## Crystals of the Cu3Au type: mean nearest-neighbour distance and longitudinal speed of sound

For 15 crystals of the Cu3Au type, mean nearest-neighbour distance and longitudinal speed of sound were calculated with PET-OMAD-S using UPET. The results are given below.

```
crystal,mean nearest-neighbour distance (Å),longitudinal speed of sound (km/s)
LaBi3,3.5088,2.483
LaTl3,3.3981,2.544
AgAu3,2.8774,3.261
LaIn3,3.3243,3.499
AuPt3,2.7964,3.729
InPt3,2.8223,3.944
AgPd3,2.7683,4.267
Pt3Ir,2.7536,4.426
Pd3Pt,2.7440,4.442
TiZn3,2.7250,4.723
LiCu3,2.5270,4.730
ScPd3,2.7905,4.830
Pd3Rh,2.7225,4.981
Pd3Ru,2.7171,5.379
PtRu3,2.6861,6.189
```

Mean nearest-neighbour distance and longitudinal speed of sound tend to move in opposite directions here. Crystals with a larger mean nearest-neighbour distance mostly show a lower longitudinal speed of sound. ScPd3 and Pd3Pt do not follow this tendency. ScPd3 has the larger mean nearest-neighbour distance (2.7905 Å against 2.7440 Å), but its longitudinal speed of sound is higher (4.830 km/s against 4.442 km/s). Likewise, Pd3Rh has a larger mean nearest-neighbour distance than LiCu3 (2.7225 Å against 2.5270 Å) and yet a longitudinal speed of sound that is higher (4.981 km/s against 4.730 km/s).